# Gap between filled and empty levels and maximum atomic spin moment of point defects in crystals that contain oxygen

Using DD-r2SCANH as implemented in the unnamed plane-wave code, the gap between filled and empty levels and maximum atomic spin moment of 8 point defects in crystals that contain oxygen were calculated. The results are shown below. The crystal structures had been relaxed with HSE06 before these calculations.

\begin{tabular}{lrrrr}
\hline
crystal & crystal structure & defect & gap between filled and empty levels (eV) & max. spin moment of an atom (μB) \\
\hline
GeO2 & P3\_121 & Fe-doped, cell of 27 atoms & 3.88 & 3.491 \\
LaVO4 & P2\_1/c & Sn-doped, cell of 24 atoms & 3.81 & 0.834 \\
SrTiO3 & I4/mcm & Rh-doped, cell of 40 atoms & 3.24 & 2.399 \\
Ga2O3 & C2/m & Cu-doped, cell of 30 atoms & 3.16 & 1.138 \\
NbGaO4 & C2/m & 16.7\% Zn & 3.05 & 0.804 \\
ZnGeO3 & R3c & P-doped, cell of 40 atoms & 3.01 & 0.415 \\
ZrO2 & Pca2\_1 & Ag-doped, cell of 24 atoms & 2.86 & 0.516 \\
HfNb3O6 & R-3 & As-doped, cell of 40 atoms & 1.26 & 0.218 \\
\hline
\end{tabular}

- Fe-doped GeO2 shows the largest gap between filled and empty levels in the table (3.88 eV), while the smallest belongs to As-doped HfNb3O6 (1.26 eV).
- Crystals with a larger maximum atomic spin moment mostly also have a larger gap between filled and empty levels.
- Rh-doped SrTiO3 goes against this trend. Its maximum atomic spin moment is larger than that of Sn-doped LaVO4, 2.399 μB against 0.834 μB. Yet its gap between filled and empty levels is smaller, 3.24 eV against 3.81 eV.